Band gaps for a set of crystals of space group P-4m2 that contain oxygen

We report calculated band gaps for 15 crystals of space group P-4m2 that contain oxygen. Calculations used LDA in Quantum ESPRESSO 7.5. All structures had been relaxed with PBEsol prior to these calculations. The mean atomic masses listed are formula-based values, not calculation results.

```
crystal  band gap (eV)  mean atomic mass (u)
HfTi3O8           2.30                  37.5
YTaO4             2.33                  55.6
ZrSO              1.35                  46.4
ZrNbO4            0.00                  41.4
HfGeO4            1.07                  52.5
YNbO4             1.64                  41.0
ZrTiO4            2.34                  33.8
Zr3HfO8           4.05                  48.3
HfSnO4            1.82                  60.2
HfSiO4            2.22                  45.1
ZrHfO4            4.22                  55.6
HfNbO4            0.00                  55.9
HfSn3O8           1.31                  55.2
Zn2SeO            0.00                  56.4
ScNbO4            1.82                  33.6
```

Band gap and mean atomic mass show no systematic correlation here. Moving down the group, the band gap varies non-monotonically (HfSiO4 2.22 eV, HfGeO4 1.07 eV, HfSnO4 1.82 eV).